Calculated maximum atomic spin moment and density of states near the Fermi level of point defects in crystals that contain oxygen

This table gives the maximum atomic spin moment and density of states near the Fermi level of 6 point defects in crystals that contain oxygen. The figures were calculated, using AM05 within SIESTA. Structural relaxation was carried out earlier with PBEsol and not repeated for these calculations.

| crystal | crystal structure | defect | max. spin moment of an atom (μB) | DOS within 0.4 eV of the Fermi level (states/eV per atom) |
|---|---|---|---|---|
| KLaTaFeO6 | P4mm | O vacancy (site 4 of 4), cell of 29 atoms | 3.5 | 0.3 |
| VO2 | P4_2/mnm | O vacancy, cell of 23 atoms | 1.3 | 0.6 |
| Mg6ZnCrO8 | P4/mmm | Li interstitial, cell of 33 atoms | 3.4 | 0.1 |
| Al2NiO4 | spinel | Li-doped, cell of 28 atoms | 1.7 | 0.3 |
| V2O3 | R-3c | F-doped, cell of 40 atoms | 1.2 | 0.6 |
| ScMnAsO | P4/nmm | Hf-doped, cell of 32 atoms | 1.6 | 0.4 |

The maximum atomic spin moment and the density of states near the Fermi level tend to move in opposite directions: a larger maximum atomic spin moment mostly goes with a lower density of states near the Fermi level. One case running against this is the O vacancy in KLaTaFeO6, whose maximum atomic spin moment (3.5 μB) exceeds that of the Li interstitial in Mg6ZnCrO8 (3.4 μB) while its density of states near the Fermi level (0.3 states/eV per atom) is higher than that of the Li interstitial in Mg6ZnCrO8 (0.1 states/eV per atom).